**A comparison of effective hole mass, bulk modulus and transverse speed of sound across crystals of space group P3m1**

This table summarizes calculated values of effective hole mass, bulk modulus and transverse speed of sound for 12 crystals of space group P3m1. Each value comes from PBEsol, as implemented in the unnamed plane-wave code.

| crystal | hole mass (mₑ) | bulk modulus (GPa) | transverse speed of sound (km/s) |
|---|---|---|---|
| Si7GeC8 | 0.630 | 217.5 | 7.08 |
| YScInN3 | 0.589 | 184.9 | 4.07 |
| SiPbC2 | 0.318 | 144.7 | 3.48 |
| B3SbAsP | 0.250 | 132.2 | 4.77 |
| Al2AsP | 0.349 | 79.3 | 3.72 |
| AlGa2As2P | 0.165 | 74.7 | 3.19 |
| GaInP2 | 0.191 | 73.2 | 2.95 |
| Zn3Cd3Se2S4 | 0.318 | 63.9 | 2.11 |
| Mg2Zn2SeS3 | 0.411 | 63.7 | 2.61 |
| Zn2Cd4SeS5 | 0.338 | 62.9 | 2.03 |
| InAlSb2 | 0.083 | 47.9 | 2.18 |
| ZnCd3Te4 | 0.170 | 42.5 | 1.61 |

The transverse speed of sound ranges from 1.61 km/s for ZnCd3Te4 to 7.08 km/s for Si7GeC8. On the whole, the transverse speed of sound is higher where the bulk modulus is higher, although the trend is not strict. Among the departures from this tendency is YScInN3. Its bulk modulus of 184.9 GPa exceeds the 132.2 GPa of B3SbAsP, whereas its transverse speed of sound (4.07 km/s) is lower than the 4.77 km/s found for B3SbAsP. Averaged over the 3 crystals that contain cadmium, the transverse speed of sound is 1.92 km/s, while the remaining crystals average 3.78 km/s.